# Crystals of space group Pmn2_1: computed effective hole mass and formation energy

I calculated the effective hole mass and formation energy of 8 crystals of space group Pmn2_1 with PBEsol in Quantum ESPRESSO 7.5. The results are in the table.

| crystal | hole mass (mₑ) | formation energy (eV/atom) |
|---|---|---|
| In2SeS | 0.280 | -0.50 |
| CdPbSe2 | 0.357 | -0.46 |
| Zn2TeSe | 0.209 | -0.50 |
| KLaC2O6 | 2.134 | -2.24 |
| FeSeS | 0.750 | -0.57 |
| Li2CdSnS4 | 0.742 | -0.87 |
| WSnO5 | 2.411 | -1.83 |
| GaInS2 | 0.437 | -0.57 |

The effective hole mass and the formation energy mostly run opposite: where the effective hole mass is larger, the formation energy tends to be lower. Not every pair follows the tendency. CdPbSe2 has a larger effective hole mass than Zn2TeSe (0.357 mₑ against 0.209 mₑ), yet its formation energy of -0.46 eV/atom is higher than the -0.50 eV/atom of Zn2TeSe. Split the table by whether the crystals contain selenium: the 4 that do average -0.51 eV/atom in formation energy, the others -1.38 eV/atom. CdPbSe2 has the highest formation energy in the table (-0.46 eV/atom). The lowest formation energy belongs to KLaC2O6 (-2.24 eV/atom).